Calculated density and volume per atom of crystals of four elements

For 11 crystals of four elements, the table gives the density and volume per atom, as calculated with PBEsol in SIESTA 5.4.2.

| crystal | density (g/cm³) | volume per atom (Å³) |
|---|---|---|
| Zr4HfC2N3 (R-3m) | 8.314 | 12.2 |
| Ga2InCuO4 (P-6m2) | 6.638 | 11.9 |
| SrLa2Sn3O9 (P-3m1) | 6.442 | 14.9 |
| TiNiSi2Ge2 (F222) | 6.072 | 14.0 |
| BaSrTi2O6 (R3m) | 5.626 | 12.3 |
| Ga2B2Sb3As (Pm) | 5.602 | 22.3 |
| Al2GaIn2N5 (R3m) | 5.513 | 12.8 |
| Ba2GeTe2Se2 (P2_1/m) | 5.453 | 33.1 |
| Sr2ZrTiO6 (I4/m) | 5.353 | 12.7 |
| SiGe4SnN8 (Pm) | 5.148 | 12.7 |
| Sr2ScVO6 (P4/mmm) | 4.998 | 12.2 |

No clear link between volume per atom and density is visible here. To obtain the density in g/cm³, divide the mean atomic mass (in u) by the volume per atom (in Å³) and multiply by 1.6605. Zr4HfC2N3 and BaSrTi2O6 have nearly the same volume per atom (12.2 Å³ and 12.3 Å³) but clearly different densities: 8.314 g/cm³ and 5.626 g/cm³.